### Computed band gaps for crystals that contain hydrogen

The table below lists the band gaps of 9 crystals that contain hydrogen, as calculated with r2SCAN in VASP 6.6.1. The mean atomic mass is included for reference. It is determined by the formula, not by the calculations.

| crystal | band gap (eV) | mean atomic mass (u) |
|---|---|---|
| HBr (Fmmm) | 1.52 | 40.5 |
| Sc8H (I-4m2) | 0.00 | 40.1 |
| Ti2H (Pn-3m) | 0.00 | 32.2 |
| NbH2 (P6_3/mmc) | 0.00 | 31.6 |
| SrH2O2 (Pnma) | 4.77 | 24.3 |
| Al5HO8 (P6_3mc) | 5.97 | 18.9 |
| CaH2F4 (Fddd) | 8.64 | 16.9 |
| H7ClO3 (Cc) | 5.90 | 8.2 |
| AlH3 (Pnnm) | 3.97 | 7.5 |

As a rule, though not without exceptions, the crystals with the higher mean atomic mass are those with the smaller band gap. This does not hold for Al5HO8 and AlH3. The mean atomic mass is 18.9 u for Al5HO8 and 7.5 u for AlH3, whereas the band gap is 5.97 eV for Al5HO8 and 3.97 eV for AlH3, so that the band gap of Al5HO8 is larger. The comparison of HBr with Ti2H also runs counter to the tendency, since HBr has a higher mean atomic mass than Ti2H, 40.5 u against 32.2 u, but its band gap of 1.52 eV is larger than the 0.00 eV found for Ti2H.